## Crystals that contain silver: calculated mean nearest-neighbour distance and density of states near the Fermi level

Each row of the table below is one of 10 crystals that contain silver. The columns give the mean nearest-neighbour distance and density of states near the Fermi level, which we calculated with PBEsol in VASP.

\begin{tabular}{lrrr}
\hline
crystal & structure & mean nearest-neighbour distance (Å) & DOS within 0.2 eV of the Fermi level (states/eV per atom) \\
\hline
Zn3Ga2Ag3 & P-6m2 & 2.7829 & 0.2 \\
AlCu5AgSn & R3m & 2.4854 & 0.3 \\
AlAg & Cmmm & 2.6989 & 0.3 \\
AlAg2 & Cmcm & 2.7563 & 0.3 \\
CuAgAu & I4mm & 2.6621 & 0.3 \\
Al6Ag & R-3 & 2.8243 & 0.4 \\
ZrAg3B2 & P6/mmm & 2.4177 & 0.4 \\
MgZnAgSn & F-43m & 2.9255 & 0.5 \\
NbAl4Ag2Mo & Pmm2 & 2.7416 & 0.6 \\
Nb3Ag4 & I4/mmm & 2.7758 & 0.7 \\
\hline
\end{tabular}

Looking down the density of states near the Fermi level column, we found the largest value for Nb3Ag4 (0.7 states/eV per atom) and the smallest for Zn3Ga2Ag3 (0.2 states/eV per atom). We looked for a trend between the mean nearest-neighbour distance and the density of states near the Fermi level and did not find one in this table. Two crystals with nearly equal mean nearest-neighbour distance were Zn3Ga2Ag3 and Nb3Ag4 (2.7829 Å and 2.7758 Å). Even so, the density of states near the Fermi level of Zn3Ga2Ag3 was 0.2 states/eV per atom and that of Nb3Ag4 was 0.7 states/eV per atom.